This table collects the calculated mean nearest-neighbour distance, band gap and formation energy of 13 crystals of space group Pnma. All values come from r2SCAN calculations carried out in VASP 6.6.1.

<table>
<tr><th>crystal</th><th>mean nearest-neighbour distance (Å)</th><th>band gap (eV)</th><th>formation energy (eV/atom)</th></tr>
<tr><td>HfO2</td><td>2.1281</td><td>3.944</td><td>-3.807</td></tr>
<tr><td>SrHfO3</td><td>2.1667</td><td>4.763</td><td>-3.749</td></tr>
<tr><td>MgGeO3</td><td>1.9204</td><td>3.878</td><td>-2.305</td></tr>
<tr><td>ZrRuSi</td><td>2.5692</td><td>0.000</td><td>-0.990</td></tr>
<tr><td>TaTlS3</td><td>2.5107</td><td>0.733</td><td>-0.965</td></tr>
<tr><td>NbTlS3</td><td>2.5117</td><td>0.662</td><td>-0.929</td></tr>
<tr><td>HfSi</td><td>2.5760</td><td>0.000</td><td>-0.854</td></tr>
<tr><td>CaLiN</td><td>2.1913</td><td>1.899</td><td>-0.809</td></tr>
<tr><td>LaSi</td><td>2.8341</td><td>0.000</td><td>-0.806</td></tr>
<tr><td>Ca2Ge</td><td>3.0316</td><td>0.597</td><td>-0.718</td></tr>
<tr><td>ZnSbS</td><td>2.4401</td><td>0.000</td><td>-0.359</td></tr>
<tr><td>TlSbS3</td><td>2.6072</td><td>0.000</td><td>-0.231</td></tr>
<tr><td>Mn3C</td><td>1.9551</td><td>0.000</td><td>0.220</td></tr>
</table>

Where the formation energy is higher, the band gap is generally smaller. CaLiN is an exception: its formation energy is higher than that of ZrRuSi (-0.809 eV/atom against -0.990 eV/atom), yet its band gap is larger (1.899 eV against 0.000 eV). For the 3 crystals that contain oxygen, the formation energy averages -3.287 eV/atom. The remaining entries average -0.644 eV/atom.